The table lists the ionisation energy, band gap and electron affinity of 17 films with (110) faces that contain silicon. All values were calculated with r2SCAN in VASP 6.6.1. All calculations start from structures that had been relaxed with PBE.

| crystal | crystal structure | film | ionisation energy (eV) | band gap (eV) | electron affinity (eV) |
|---|---|---|---|---|---|
| K2SiBrF5(110) | – | 12 Å, Br at the surface | 4.313 | 2.281 | 2.03 |
| SiGe(110) | zinc blende | 11.9 Å, H-capped | 4.655 | 1.257 | 3.40 |
| Si(110) | diamond | 17.4 Å, H-capped | 4.799 | 1.079 | 3.72 |
| GeSiC2(110) | I-42d | 11.1 Å, H-capped | 4.970 | 2.375 | 2.60 |
| SiC(110) | zinc blende | 14.0 Å, H-capped | 5.264 | 2.048 | 3.22 |
| MgSiN2(110) | I-42d | 8.2 Å | 5.516 | 2.948 | 2.57 |
| CdSiAs2(110) | I-42d | 4.2 Å | 5.605 | 1.234 | 4.37 |
| Si7Te2S12(110) | – | 14 Å, Te at the surface | 6.053 | 1.902 | 4.15 |
| K2SiHF5(110) | – | 12 Å, H at the surface | 6.194 | 5.649 | 0.54 |
| SiS2(110) | – | 10 Å, S at the surface | 7.038 | 2.774 | 4.26 |
| Si4SO7(110) | – | 12 Å, S at the surface | 7.416 | 3.556 | 3.86 |
| HfSiO4(110) | I4_1/amd | 7.0 Å | 8.223 | 4.737 | 3.49 |
| SnSiO4(110) | I4_1/amd | 11.6 Å | 8.313 | 2.310 | 6.00 |
| SiO2(110) | I-42d | 7.1 Å | 8.471 | 4.133 | 4.34 |
| SiGeO4(110) | C222_1 | 15.2 Å | 8.655 | 4.783 | 3.87 |
| K2SiF6(110) | Fm-3m | 5.8 Å | 8.736 | 7.804 | 0.93 |
| SiCO4(110) | C222_1 | 4.5 Å | 9.010 | 7.146 | 1.86 |

The ionisation energy is highest for SiCO4(110), with 9.010 eV. It is lowest for K2SiBrF5(110), with 4.313 eV. Crystals with a higher ionisation energy mostly have a larger band gap as well. The tendency has exceptions.

CdSiAs2(110) has a higher ionisation energy than K2SiBrF5(110), at 5.605 eV against 4.313 eV. Yet its band gap is smaller, at 1.234 eV against 2.281 eV. Si7Te2S12(110) too goes against the tendency when set beside GeSiC2(110). It has the higher ionisation energy of the two, 6.053 eV compared with 4.970 eV for GeSiC2(110). Its band gap, 1.902 eV, is smaller than the 2.375 eV found for GeSiC2(110). Averaged over the 6 crystals that contain oxygen, the ionisation energy is 8.348 eV. Averaged over all others, it is 5.740 eV. SiGeO4(110) and K2SiF6(110) match closely in ionisation energy (8.655 eV, 8.736 eV). Their band gap values of 4.783 eV and 7.804 eV do not.